Table of electron affinity, ionisation energy and band gap for films that contain germanium

Listed here are the electron affinity, ionisation energy and band gap of 11 films that contain germanium, each value calculated with PBEsol in CP2K 2026.2. The crystal structures come from an earlier relaxation with PBE.

\begin{tabular}{lrrrrr}
\hline
crystal & crystal structure & film & electron affinity (eV) & ionisation energy (eV) & band gap (eV) \\
\hline
GePb3C2(11-20) & P3m1 & 4.0 Å & 4.2 & 4.7 & 0.5 \\
Si2GeN4(010) & P2\_1/m & 7.5 Å & 5.1 & 6.0 & 0.9 \\
ZnGeN2(11-20) & R3m & 4.8 Å & 5.1 & 5.6 & 0.5 \\
Ge3Sn(11-20) & R3m & 4.2 Å, H-capped & 3.4 & 4.9 & 1.5 \\
Si4GeSn(100) & Imm2 & 8.1 Å, H-capped & 3.6 & 4.4 & 0.9 \\
HfGeO4(010) & Cmmm & 10.0 Å & 6.4 & 7.1 & 0.7 \\
Si2Ge3Sn(11-20) & P3m1 & 4.1 Å, H-capped & 2.8 & 4.7 & 1.9 \\
Sc2GeTe3Se(010) & Imm2 & 8.8 Å & 4.0 & 4.5 & 0.5 \\
Si4GeC3(010) & Cm & 6.4 Å & 4.4 & 5.0 & 0.6 \\
SiGeO4(010) & Cc & 4.4 Å & 4.3 & 8.3 & 4.0 \\
Sc2GeTe4(100) & I-4m2 & 8.9 Å & 4.3 & 4.9 & 0.6 \\
\hline
\end{tabular}

- In this table the largest electron affinity belongs to HfGeO4(010), with 6.4 eV, and the smallest electron affinity to Si2Ge3Sn(11-20), with 2.8 eV.
- In most pairs of crystals, the one with the higher ionisation energy also has the larger electron affinity.
- The tendency does not hold for SiGeO4(010) and ZnGeN2(11-20). The ionisation energy of SiGeO4(010) is higher (8.3 eV against 5.6 eV), but its electron affinity (4.3 eV) is smaller than that of ZnGeN2(11-20) (5.1 eV).
- I find another exception in Ge3Sn(11-20) versus GePb3C2(11-20). The ionisation energy is higher for Ge3Sn(11-20), 4.9 eV against 4.7 eV, but the electron affinity of Ge3Sn(11-20) (3.4 eV) is smaller than that of GePb3C2(11-20) (4.2 eV).
- The 3 crystals that contain tin have a mean electron affinity of 3.3 eV, the others one of 4.7 eV.